Calculated density and mean nearest-neighbour distance for crystals of space group I4/m

Using CP2K with PBE+D3(BJ), we computed the density and mean nearest-neighbour distance of 7 crystals of space group I4/m. The table gives the values.

```
crystal   density (g/cm³)  mean nearest-neighbour distance (Å)
Mg4ZnSe5            4.579                                2.696
B2Te5               6.009                                2.408
Mg4CdO5             4.576                                2.093
Tl2Te5              7.162                                2.948
Mg4CuO5             4.154                                2.109
In2Te5              6.050                                2.876
Mg4ZnO5             4.155                                2.111
```

Tl2Te5 came out with the largest mean nearest-neighbour distance, 2.948 Å, while Mg4CdO5 had the smallest mean nearest-neighbour distance, 2.093 Å. Crystals with a larger mean nearest-neighbour distance mostly had a higher density as well, though not in every case. Comparing Mg4ZnSe5 with B2Te5 gave an exception. Mg4ZnSe5 had a larger mean nearest-neighbour distance, 2.696 Å against 2.408 Å, and still a density that was lower, 4.579 g/cm³ against 6.009 g/cm³.